## Maximum atomic spin moment and maximum shift of a host atom for a set of oxygen vacancies

For 6 oxygen vacancies, I calculated the maximum atomic spin moment and maximum shift of a host atom with r2SCAN in the unnamed code. The results are in the table below.

| crystal | crystal structure | defect | max. spin moment of an atom (μB) | max. shift of a host atom (Å) |
|---|---|---|---|---|
| MnCr2O4 | spinel | O vacancy (site 1 of 2), cell of 27 atoms | 4.006 | 0.19 |
| ZnCr2O4 | I4_1/amd | O vacancy, cell of 27 atoms | 2.443 | 0.32 |
| ZrTi3O8 | Pmm2 | O vacancy (site 5 of 6), cell of 47 atoms | 0.455 | 0.30 |
| Ba2FeBiO6 | Fm-3m | O vacancy, cell of 29 atoms | 3.339 | 0.23 |
| NbV3O8 | Cmmm | O vacancy (site 3 of 3), cell of 23 atoms | 1.361 | 0.39 |
| Al2CoO4 | spinel | O vacancy, cell of 55 atoms | 2.434 | 0.34 |

The maximum shift of a host atom ranges from 0.19 Å for the O vacancy in MnCr2O4 to 0.39 Å for the O vacancy in NbV3O8. There is a general tendency for the maximum shift of a host atom to be smaller where the maximum atomic spin moment is larger. For the O vacancy in Al2CoO4 and the O vacancy in ZrTi3O8 the tendency is reversed. The maximum atomic spin moment is 2.434 μB for the O vacancy in Al2CoO4 and 0.455 μB for the O vacancy in ZrTi3O8, while the maximum shift of a host atom is 0.34 Å and 0.30 Å, so that the maximum shift of a host atom of the O vacancy in Al2CoO4 is larger despite its larger maximum atomic spin moment.